Computed Debye temperature and estimated Vickers hardness of crystals that contain aluminium

The Debye temperature and estimated Vickers hardness in the following table are calculated values. They were obtained with GFN1-xTB in tblite 0.8.0 for 9 crystals that contain aluminium.

| crystal | elastic Debye temperature (K) | estimated Vickers hardness (GPa) |
|---|---|---|
| Al5GaAs5P (Pmm2) | 332 | 4.55 |
| Al8As7P (Pmm2) | 333 | 4.34 |
| AlGa3InP5 (R3m) | 365 | 5.42 |
| Al5BAs6 (Pmm2) | 342 | 4.83 |
| AlGa2In2P5 (R3m) | 335 | 4.89 |
| AlGaInP3 (Cm) | 356 | 5.13 |
| Al6AsP5 (Cm) | 454 | 5.53 |
| Al6As5P (P3m1) | 340 | 4.43 |
| AlGaInAs3 (Cc) | 241 | 3.33 |

As a tendency, a crystal with a higher Debye temperature also has a higher estimated Vickers hardness. Al8As7P and Al5GaAs5P go against this tendency. The Debye temperature is 333 K for Al8As7P and 332 K for Al5GaAs5P, so it is higher for Al8As7P, but the estimated Vickers hardness of Al8As7P is lower: 4.34 GPa compared with 4.55 GPa. The highest Debye temperature in the table belongs to Al6AsP5 and the lowest Debye temperature to AlGaInAs3.